# Crystals that contain mercury: effective hole mass and minimum direct gap

The table collects HSE06+D3 results from VASP 6.6.1 for the effective hole mass and minimum direct gap of 8 crystals that contain mercury. The mean atomic mass follows from the formula alone and is not a result of the calculations.

<table>
<tr><th>crystal</th><th>mean atomic mass (u)</th><th>hole mass (mₑ)</th><th>minimum direct gap (eV)</th></tr>
<tr><td>HgSe (Pnma)</td><td>139.8</td><td>0.650</td><td>2.330</td></tr>
<tr><td>HgS (P3_221)</td><td>116.3</td><td>1.198</td><td>2.614</td></tr>
<tr><td>HgI (I4/mmm)</td><td>163.7</td><td>0.664</td><td>2.757</td></tr>
<tr><td>HgO (Pnma)</td><td>108.3</td><td>1.237</td><td>3.028</td></tr>
<tr><td>HgS (Pnma)</td><td>116.3</td><td>0.782</td><td>3.160</td></tr>
<tr><td>HgBr (I4/mmm)</td><td>140.2</td><td>1.322</td><td>3.576</td></tr>
<tr><td>HgF (I4/mmm)</td><td>109.8</td><td>2.726</td><td>3.671</td></tr>
<tr><td>HgCl (I4/mmm)</td><td>118.0</td><td>1.318</td><td>4.132</td></tr>
</table>

- The data show a broad trend in which the minimum direct gap is larger where the effective hole mass is larger.
- The tendency does not hold for HgS (P3_221) and HgI. With an effective hole mass of 1.198 mₑ, HgS (P3_221) exceeds HgI (0.664 mₑ) in this respect, but its minimum direct gap of 2.614 eV is smaller than that of HgI, which is 2.757 eV.
- The largest effective hole mass belongs to HgF, with 2.726 mₑ. At the other end, the effective hole mass of HgSe is smallest, with 0.650 mₑ.